The distance to the site's neighbours, change in volume per atom and substitution energy shown below for 21 point defects in crystals that contain sulfur were calculated with r2SCAN+D3(BJ), with every run done in VASP 6.6.1.

```
crystal    crystal structure                      defect  mean distance to neighbours (Å)  change in volume (%)  substitution energy (eV)
Sb2S3                   C2/m  Mg-doped, cell of 30 atoms                             2.48                -4.044                     -1.62
GeS2                P4_2/nmc  Si-doped, cell of 24 atoms                             2.15                -0.845                     -0.97
WS2                 P6_3/mmc  Ta-doped, cell of 24 atoms                             2.43                 0.424                     -0.80
NbWSe3S                 P3m1   V-doped, cell of 24 atoms                             2.50                -0.013                     -0.34
HfSnSe3S                P3m1  Br-doped, cell of 24 atoms                             2.88                 2.549                     -0.01
Pt3Se5S                   Cm  Sb-doped, cell of 27 atoms                             2.65                -1.072                      0.01
NbMoSe2S2               P3m1   I-doped, cell of 24 atoms                             2.82                 2.152                      0.07
WTeS                    P3m1  As-doped, cell of 36 atoms                             2.55                -1.370                      0.36
TiMoS4                 P-6m2  Se-doped, cell of 24 atoms                             2.54                 0.950                      0.37
W2Se3S                 P-6m2  Te-doped, cell of 36 atoms                             2.70                 1.153                      0.97
ScAgP2S6               P-31c  Ca-doped, cell of 40 atoms                             2.80                 1.208                      1.26
HfTeS                   P3m1   I-doped, cell of 27 atoms                             2.96                 3.566                      1.34
WMoTeS3                 P3m1   P-doped, cell of 24 atoms                             2.44                -0.730                      1.60
Ga4TeSe2S               P3m1  Ge-doped, cell of 32 atoms                             2.48                 0.784                      1.84
W2SeS3                  Pmm2  Re-doped, cell of 24 atoms                             2.40                -0.004                      1.85
W3MoS8                 P-6m2   P-doped, cell of 36 atoms                             2.40                -0.324                      1.95
Hf2TeSeS2                 Pm  Nb-doped, cell of 24 atoms                             2.66                -1.625                      2.09
MoSeS                  P-6m2  Sb-doped, cell of 36 atoms                             2.78                 0.773                      2.17
TaS2                P6_3/mmc  Sb-doped, cell of 24 atoms                             2.88                -0.253                      2.61
WMoSe2S2               P-3m1  Fe-doped, cell of 36 atoms                             2.46                -0.247                      2.71
HfSeS                   P3m1  Ga-doped, cell of 24 atoms                             2.56                -1.084                      4.62
```

Across the table, the distance to the site's neighbours does not follow the substitution energy in any obvious way.

The defects are neutral, and their energies are for atoms exchanged with the pure elements.